Crystals that contain nitrogen: volume per atom and formation energy

Here we look at 9 crystals that contain nitrogen. Their volume per atom and formation energy were calculated with LDA, using VASP 6.6.1, and are collected in the table. Unlike the other columns, the mean atomic mass comes straight from the formula and not from the calculations.

```
crystal,mean atomic mass (u),volume per atom (Å³),formation energy (eV/atom)
ZrTi3N4 (Pm-3m),36,9.87,-2.10
Zr5CN4 (R-3m),52,11.82,-1.95
TiNbN2 (P3m1),42,12.11,-1.38
Al2InN3 (Cm),35,11.72,-1.18
LuInN2 (P3m1),79,15.39,-1.08
Y3CuN (Pm-3m),69,20.00,-0.78
Ga2InBN4 (P3m1),40,10.71,-0.45
NbRuCN (R3m),55,10.33,-0.44
Al4B4As3PN4 (P-6m2),29,14.66,-0.36
```

Looking down the formation energy column, the largest value belongs to Al4B4As3PN4 (−0.36 eV/atom) and the smallest to ZrTi3N4 (−2.10 eV/atom). Knowing the volume per atom of a crystal here tells us little about its formation energy. Look at Zr5CN4 (volume per atom 11.82 Å³, formation energy −1.95 eV/atom) and Al2InN3 (volume per atom 11.72 Å³, formation energy −1.18 eV/atom): close in the one, clearly apart in the other.